The values of work function and mean nearest-neighbour distance in the table come from PBE calculations in VASP on 12 films that contain calcium.

```json
[
  {"crystal": "Ca2ZnSn(010)", "crystal structure": "Amm2", "film": "4.4 Å", "work function (eV)": 2.35, "mean nearest-neighbour distance (Å)": 2.862},
  {"crystal": "CaAgP(10-10)", "crystal structure": "P-62m", "film": "18.3 Å", "work function (eV)": 2.55, "mean nearest-neighbour distance (Å)": 2.734},
  {"crystal": "Sr6CaY(111)", "crystal structure": "–", "film": "14 Å, Y at the surface", "work function (eV)": 2.67, "mean nearest-neighbour distance (Å)": 3.961},
  {"crystal": "CaAg(010)", "crystal structure": "Cmcm", "film": "11.4 Å", "work function (eV)": 2.69, "mean nearest-neighbour distance (Å)": 3.022},
  {"crystal": "Ca6MgAu(100)", "crystal structure": "C2/m", "film": "5.9 Å", "work function (eV)": 2.80, "mean nearest-neighbour distance (Å)": 3.145},
  {"crystal": "BaCaSb4(010)", "crystal structure": "–", "film": "9 Å, Ba at the surface", "work function (eV)": 2.82, "mean nearest-neighbour distance (Å)": 3.046},
  {"crystal": "CaMgPd2(110)", "crystal structure": "–", "film": "9 Å, Ca at the surface", "work function (eV)": 2.86, "mean nearest-neighbour distance (Å)": 2.752},
  {"crystal": "CaLi2Si(110)", "crystal structure": "P4/mmm", "film": "10.0 Å", "work function (eV)": 3.20, "mean nearest-neighbour distance (Å)": 2.717},
  {"crystal": "CaSi(001)", "crystal structure": "Cmcm", "film": "9.7 Å", "work function (eV)": 3.41, "mean nearest-neighbour distance (Å)": 2.751},
  {"crystal": "CaAg2P2(100)", "crystal structure": "I4/mmm", "film": "8.4 Å", "work function (eV)": 3.65, "mean nearest-neighbour distance (Å)": 2.553},
  {"crystal": "CaZn2Si2(100)", "crystal structure": "Imm2", "film": "4.1 Å", "work function (eV)": 3.88, "mean nearest-neighbour distance (Å)": 2.652},
  {"crystal": "CaCo2As2(100)", "crystal structure": "I4/mmm", "film": "8.0 Å", "work function (eV)": 4.23, "mean nearest-neighbour distance (Å)": 2.403}
]
```

The work function ranges from 2.35 eV for Ca2ZnSn(010) to 4.23 eV for CaCo2As2(100). Where the mean nearest-neighbour distance is larger, the work function is usually smaller.

BaCaSb4(010) and CaAgP(10-10) run against this tendency: BaCaSb4(010) has the larger mean nearest-neighbour distance of the two (3.046 Å against 2.734 Å), yet its work function, 2.82 eV, is larger than that of CaAgP(10-10), 2.55 eV. The tendency also fails for Ca6MgAu(100) and Ca2ZnSn(010). Here Ca6MgAu(100) reaches 3.145 Å in mean nearest-neighbour distance against 2.862 Å for Ca2ZnSn(010), so its mean nearest-neighbour distance is larger, yet its work function is larger, with 2.80 eV against 2.35 eV. Splitting the table, we find a mean work function of 3.50 eV for the 3 crystals that contain silicon and of 2.96 eV for all others. Compare CaAgP(10-10) and CaSi(001): the mean nearest-neighbour distance is almost equal (2.734 Å, 2.751 Å), whereas the work function differs clearly (2.55 eV, 3.41 eV).